This table gathers calculated values of the maximum shift of a host atom and maximum gap near the Fermi level for 21 point defects in crystals that contain tantalum. All of them come from PBEsol calculations run in the unnamed code.

| crystal | crystal structure | defect | max. shift of a host atom (Å) | max. gap near the Fermi level (eV) |
|---|---|---|---|---|
| ScTaO4 | P2/c | O vacancy (next to 2 Sc and 1 Ta), cell of 23 atoms | 0.1 | 2.915 |
| Y2TaNbO8 | C2 | O vacancy (site 1 of 4), cell of 23 atoms | 0.1 | 2.479 |
| TaAlO4 | Pbcn | O vacancy (next to 1 Al and 2 Ta), cell of 47 atoms | 0.1 | 2.230 |
| SrTa2O6 | P4/mmm | Sr interstitial, cell of 37 atoms | 0.1 | 2.465 |
| TaGaCd2P4 | Pmm2 | Ga-on-Ta antisite, cell of 32 atoms | 0.1 | 0.315 |
| K3TaO8 | I-42m | K vacancy (4-fold site), cell of 23 atoms | 0.1 | 3.386 |
| KTaO3 | cubic perovskite | Ta vacancy, cell of 39 atoms | 0.1 | 1.676 |
| Ta2O5 | Cm | O vacancy (site 11 of 11), cell of 41 atoms | 0.2 | 1.671 |
| TaAlPb2O6 | Pmm2 | O vacancy (site 2 of 5), cell of 39 atoms | 0.2 | 1.194 |
| Ta4SeS3N4 | I4mm | S vacancy (next to 4 N, 2 S, 2 Se and 5 Ta), cell of 23 atoms | 0.2 | 0.439 |
| Li2TaNbO6 | R3 | Li-on-Ta antisite, cell of 40 atoms | 0.2 | 2.792 |
| MgTa2O6 | Pmn2_1 | Mg interstitial, cell of 37 atoms | 0.2 | 3.504 |
| Ba2LaTaO6 | R-3 | O vacancy, cell of 39 atoms | 0.3 | 2.942 |
| TaNbAl2N4O2 | P1 | O vacancy (next to 1 Al and 1 Ta), cell of 29 atoms | 0.3 | 1.634 |
| TaNbWSe4S2 | – | Se vacancy (site 2 of 4), sheet, cell of 26 atoms | 0.3 | 0.609 |
| Ta3Al3N8 | Pm | Al vacancy (site 3 of 3), cell of 41 atoms | 0.4 | 1.003 |
| TaGa2SbO8 | Cmmm | O vacancy (next to 2 Ga and 1 Ta), cell of 23 atoms | 0.5 | 1.392 |
| TaVAl2O8 | Cm | O vacancy (site 5 of 8), cell of 35 atoms | 0.5 | 2.167 |
| Ba2TaBiO6 | R-3 | O interstitial, cell of 41 atoms | 0.8 | 2.612 |
| ScHfTaO6 | P4_2nm | Ta vacancy, cell of 35 atoms | 0.9 | 2.337 |
| LiTa2AgO6 | R3 | Ta vacancy (site 1 of 2), cell of 39 atoms | 0.9 | 2.305 |

Among all entries, the Mg interstitial in MgTa2O6 shows the largest maximum gap near the Fermi level and the Ga-on-Ta antisite in TaGaCd2P4 the smallest maximum gap near the Fermi level, with values of 3.504 eV and 0.315 eV respectively. The values for maximum shift of a host atom and maximum gap near the Fermi level appear unrelated in this table. The 17 crystals that contain oxygen have a mean maximum gap near the Fermi level of 2.335 eV, while the remaining crystals average 0.591 eV.